### Formation energy, mean nearest-neighbour distance and band gap for a set of crystals that contain bromine

For 13 crystals that contain bromine, formation energy, mean nearest-neighbour distance and band gap were calculated with VASP 6.6.1 at the LAK level, and the results are collected below.

| crystal | formation energy (eV/atom) | mean nearest-neighbour distance (Å) | band gap (eV) |
|---|---|---|---|
| Cs4GePb3Br12 (Im-3m) | -1.58 | 3.151 | 2.0 |
| Cs4SnPb3Br12 (Im-3m) | -1.62 | 3.214 | 1.9 |
| CdBr2 (fluorite) | -1.00 | 3.050 | 1.1 |
| CsPbBr3 (cubic perovskite) | -1.66 | 3.234 | 2.4 |
| Cs4CdPb3Br12 (Im-3m) | -1.66 | 3.144 | 2.3 |
| K2PbBr6 (P4/mnc) | -1.37 | 2.904 | 0.9 |
| Li4I3Br (Pm-3m) | -1.54 | 2.993 | 5.1 |
| Li2IBr (P4/mmm) | -1.63 | 2.902 | 5.4 |
| CsSrBr3 (Pnma) | -2.44 | 3.160 | 5.1 |
| CsBaBr3 (Pnma) | -2.48 | 3.310 | 4.9 |
| BaBr2 (fluorite) | -2.71 | 3.367 | 5.0 |
| CsSrBr3 (Cm) | -2.41 | 3.195 | 4.8 |
| LiBrO3 (R3m) | -0.69 | 1.721 | 4.2 |

At 3.367 Å, the mean nearest-neighbour distance of BaBr2 is the largest in the set, while LiBrO3 comes lowest with 1.721 Å. Looking across the table, formation energy tends to fall as mean nearest-neighbour distance rises, although the trend is not strict. Against this trend, CdBr2 has a larger mean nearest-neighbour distance than Li2IBr (3.050 Å and 2.902 Å), but its formation energy of -1.00 eV/atom is higher than the -1.63 eV/atom of Li2IBr. Another exception concerns Cs4SnPb3Br12 and Cs4CdPb3Br12. With 3.214 Å against 3.144 Å, Cs4SnPb3Br12 has the larger mean nearest-neighbour distance of the two, but its formation energy (-1.62 eV/atom) is higher than that of Cs4CdPb3Br12 (-1.66 eV/atom). Close in mean nearest-neighbour distance, at 3.151 Å and 3.160 Å, Cs4GePb3Br12 and CsSrBr3 (Pnma) still lie well apart in formation energy, with -1.58 eV/atom and -2.44 eV/atom.